### Worked example: elastic constant C13 and formation energy of crystals of space group I-4m2

For 11 crystals of space group I-4m2, the elastic constant C13 and formation energy are given in the following table. The values were obtained from calculations with PET-OMAD-S in UPET 0.3.1.

```
crystal,C13 (GPa),formation energy (eV/atom)
Ge4SnC,60.3,0.455
ZrSi4Ge5,61.6,0.129
AlCu2IN2,89.5,-0.063
GaIn4As4N,51.7,-0.083
Ga2InSb2As,39.2,-0.126
ZnHg2SeS2,53.4,-0.378
Cd5Te2SeS2,43.3,-0.494
Cd3TeS2,46.3,-0.521
Al5AsP4,61.2,-0.538
Sc2AlGa2N5,132.1,-1.165
Mg5Se2S3,45.9,-1.332
```

Of all crystals in the table, Ge4SnC has the highest formation energy, 0.455 eV/atom, while Mg5Se2S3 has the lowest formation energy, -1.332 eV/atom. A clear link between formation energy and elastic constant C13 is not apparent in this set of crystals. If only the 3 crystals that contain selenium are considered, a mean formation energy of -0.735 eV/atom is obtained, compared with -0.239 eV/atom for the remaining crystals.